We calculated the defect formation energy, outward shift of the neighbours and maximum shift of a host atom of 12 point defects in crystals that contain cobalt with SevenNet-0 as implemented in SevenNet 0.13.0, and the table that follows reports the values obtained.

```
crystal     crystal structure                                                             defect  defect formation energy (eV)  mean outward shift of neighbours (Å)  max. shift of a host atom (Å)
Co4Si3Ge                   R3  Si-on-Co antisite (next to 6 Co, 1 Ge and 6 Si), cell of 32 atoms                          2.42                                  0.03                            0.2
Cs2ScCoBr6              P-3m1                                       Cs vacancy, cell of 29 atoms                          2.08                                  0.03                            0.1
Fe4Co3Ni                Im-3m                                Fe-on-Ni antisite, cell of 32 atoms                         -0.33                                  0.01                            0.0
CoNiSi4                P4/mmm                                       Si vacancy, cell of 23 atoms                          0.81                                  0.00                            0.1
MnFeCo3Ni3               R-3m                                Fe-on-Mn antisite, cell of 32 atoms                          0.01                                 -0.01                            0.0
Mn3Co2Ni7                P2/m                         Ni vacancy (site 2 of 5), cell of 23 atoms                          1.13                                 -0.01                            0.1
ZrTiCoSi2               I-4m2                                       Co vacancy, cell of 24 atoms                          1.66                                 -0.02                            0.1
Co                        fcc                                       Co vacancy, cell of 26 atoms                          0.89                                 -0.02                            0.0
ZrCo2             cubic Laves                                Co-on-Zr antisite, cell of 24 atoms                          0.00                                 -0.05                            0.2
HfAl8Co4               I4/mmm        Co-on-Al antisite (next to 6 Al and 4 Co), cell of 26 atoms                          0.43                                 -0.05                            0.2
Al8Co3                   C2/m                         Al vacancy (site 4 of 4), cell of 32 atoms                         -0.87                                 -0.09                            1.2
CaAl9CoAu               P-6m2                 Co-on-Al antisite (10-fold site), cell of 24 atoms                         -0.36                                 -0.17                            0.4
```

The defect formation energy and the outward shift of the neighbours broadly rise together: crystals whose defect formation energy is higher usually also have a larger outward shift of the neighbours. One pair that departs from this trend is the Co vacancy in ZrTiCoSi2 and the Fe-on-Ni antisite in Fe4Co3Ni. Although the defect formation energy of the Co vacancy in ZrTiCoSi2 is higher (1.66 eV compared with -0.33 eV), its outward shift of the neighbours of -0.02 Å is smaller than the 0.01 Å found for the Fe-on-Ni antisite in Fe4Co3Ni. If only the 3 crystals that contain aluminium are considered, the average outward shift of the neighbours is -0.10 Å, whereas the other crystals give an average of 0.00 Å.

Energies of the defects are given for neutral defects and for exchange of atoms with the pure elements.